For 13 crystals that contain antimony, the volume per atom and Fermi velocity were calculated with PBE+D3(BJ), using Quantum ESPRESSO 7.5, and are collected in the following table.

| crystal | structure | volume per atom (Å³) | mean Fermi velocity (×10⁵ m/s) |
|---|---|---|---|
| AuSbSe2 | P4mm | 24.183 | 9.416 |
| CuSbSe2 | P4mm | 22.525 | 9.190 |
| AlSb | rock salt | 22.903 | 8.888 |
| Al2SbP | R-3m | 19.067 | 8.812 |
| SnSbF | P-6m2 | 20.418 | 6.984 |
| B2SbN | Cmm2 | 14.934 | 6.495 |
| BiSb | zinc blende | 43.614 | 5.456 |
| AlSbP2 | P-4m2 | 24.252 | 5.247 |
| SbTe | P6_3/mmc | 37.460 | 5.205 |
| NaSbTe2 | P4/mmm | 29.199 | 3.483 |
| SnSbCl | P3m1 | 29.947 | 3.197 |
| Ba3Sb | Fm-3m | 39.189 | 3.131 |
| BiSb | wurtzite | 40.380 | 2.972 |

The Fermi velocity is highest for AuSbSe2 (9.416 ×10⁵ m/s) and lowest for BiSb (wurtzite) (2.972 ×10⁵ m/s). A tendency can be seen for the volume per atom to be smaller where the Fermi velocity is higher. An exception is seen with AuSbSe2 and B2SbN: AuSbSe2 has the higher Fermi velocity (9.416 ×10⁵ m/s against 6.495 ×10⁵ m/s), yet its volume per atom (24.183 Å³) is larger than that of B2SbN (14.934 Å³). A clear difference in volume per atom (24.252 Å³ against 37.460 Å³) is found between AlSbP2 and SbTe, even though their Fermi velocities (5.247 ×10⁵ m/s and 5.205 ×10⁵ m/s) are close.